We calculated the band gap, density and volume per atom of 13 crystals that contain scandium with r2SCAN, using GPAW 26.7.0. The results are listed below.

<table>
<tr><th>crystal</th><th>structure</th><th>band gap (eV)</th><th>density (g/cm³)</th><th>volume per atom (Å³)</th></tr>
<tr><td>ScB3N4</td><td>P-43m</td><td>3.355</td><td>3.56</td><td>7.78</td></tr>
<tr><td>Sc2Al2InN5</td><td>C2/c</td><td>2.043</td><td>5.21</td><td>10.48</td></tr>
<tr><td>Sc2AsPO8</td><td>I-4m2</td><td>4.926</td><td>4.04</td><td>11.10</td></tr>
<tr><td>Sc3TaO7</td><td>C222_1</td><td>3.960</td><td>5.54</td><td>11.65</td></tr>
<tr><td>ScGaCu2O4</td><td>P-3m1</td><td>1.313</td><td>5.34</td><td>11.88</td></tr>
<tr><td>ScInO3</td><td>P6_3/mmc</td><td>2.982</td><td>5.39</td><td>12.80</td></tr>
<tr><td>YScIn2N4</td><td>Cm</td><td>1.595</td><td>6.79</td><td>12.82</td></tr>
<tr><td>ScNbPb2O6</td><td>P4/mmm</td><td>1.774</td><td>8.03</td><td>13.40</td></tr>
<tr><td>ScGa3</td><td>Cu3Au type</td><td>0.000</td><td>6.22</td><td>16.97</td></tr>
<tr><td>ScAuGe</td><td>half-Heusler</td><td>0.387</td><td>8.60</td><td>20.24</td></tr>
<tr><td>ScCuS2</td><td>I-42d</td><td>1.301</td><td>3.42</td><td>20.96</td></tr>
<tr><td>ScCd2</td><td>cubic Laves</td><td>0.000</td><td>6.90</td><td>21.64</td></tr>
<tr><td>ScSn2</td><td>cubic Laves</td><td>0.000</td><td>6.10</td><td>25.62</td></tr>
</table>

Crystals with a larger volume per atom mostly have a smaller band gap. Sc2AsPO8 and ScB3N4 run counter to this tendency. The volume per atom of Sc2AsPO8 (11.10 Å³) exceeds that of ScB3N4 (7.78 Å³), whereas the band gap of Sc2AsPO8 (4.926 eV) is larger than that of ScB3N4 (3.355 eV). The same happens with Sc3TaO7 and Sc2Al2InN5: Sc3TaO7 has the larger volume per atom, 11.65 Å³ versus 10.48 Å³, while its band gap, 3.960 eV, is larger than that of Sc2Al2InN5, 2.043 eV. The volume per atom is largest for ScSn2, at 25.62 Å³, and smallest for ScB3N4, at 7.78 Å³.

Whether all of these crystals can be made is not shown by such calculations. Some exist only on paper.